**Table of band gaps: crystals of two elements**

Listed here are the band gaps of 9 crystals of two elements, as obtained from r2SCAN+D4 calculations run in the unnamed code. Mind that the mean atomic mass is not calculated here. It is fixed by the chemical formula.

| crystal | structure | band gap (eV) | mean atomic mass (u) |
|---|---|---|---|
| SiO2 | C2/c | 6.7 | 20.0 |
| SiO2 | P4_12_12 | 6.4 | 20.0 |
| CrCl2 | Pnnm | 0.9 | 41.0 |
| NiCl2 | R-3m | 2.2 | 43.2 |
| NiGe2 | Cmce | 0.0 | 68.0 |
| GaAs | zinc blende | 1.1 | 72.3 |
| GaSe | P-6m2 | 1.5 | 74.3 |
| BPt2 | P6_3/mmc | 0.0 | 133.7 |
| HgTe | P3_121 | 0.8 | 164.1 |

As a rule, the mean atomic mass is lower where the band gap is larger, though the rule is not strict. The tendency does not hold for GaSe and CrCl2. With 1.5 eV against 0.9 eV, GaSe has the larger band gap, but with 74.3 u against 41.0 u, its mean atomic mass is higher.